Density of states near the Fermi level and work function of selected films that contain titanium

All values below are calculated results, not measurements: density of states near the Fermi level and work function of 13 films that contain titanium, obtained with WC using SIESTA. All calculations use structures relaxed previously with r2SCAN.

| crystal | crystal structure | film | DOS within 0.2 eV of the Fermi level (states/eV per atom) | work function (eV) |
|---|---|---|---|---|
| ZrTiNbN3(010) | Imm2 | 6.6 Å | 0.36 | 2.556 |
| HfTiN2(010) | Pmmn | 6.6 Å | 0.37 | 2.339 |
| TiMoC2(11-20) | R-3m | 9.1 Å | 0.43 | 3.926 |
| TiTaSi2Ge2(100) | C2 | 4.3 Å | 0.43 | 4.318 |
| ZrTiSi3Ge(100) | C2 | 4.3 Å | 0.45 | 3.883 |
| TiGe2(010) | Fddd | 10.7 Å | 0.53 | 4.471 |
| ZrTiSi4(010) | P-1 | 10.0 Å | 0.53 | 3.661 |
| TiNbAl6(010) | C2/m | 9.5 Å | 0.60 | 4.112 |
| TiMoSi2(100) | Pmn2_1 | 5.9 Å | 0.74 | 4.305 |
| TiTaRu2(110) | P4/mmm | 4.3 Å | 0.79 | 4.176 |
| Ti3N2(0001) | R-3c | 9.5 Å | 0.86 | 4.281 |
| TiSe(11-20) | NiAs type | 8.4 Å | 0.89 | 3.788 |
| TiSiGe(010) | Fdd2 | 6.5 Å | 1.02 | 3.819 |

The highest density of states near the Fermi level in the table belongs to TiSiGe(010) (1.02 states/eV per atom), the lowest to ZrTiNbN3(010) (0.36 states/eV per atom). Knowing the work function of a crystal here tells you little about its density of states near the Fermi level. The 3 crystals that contain zirconium have a mean density of states near the Fermi level of 0.45 states/eV per atom, the rest a mean of 0.67 states/eV per atom.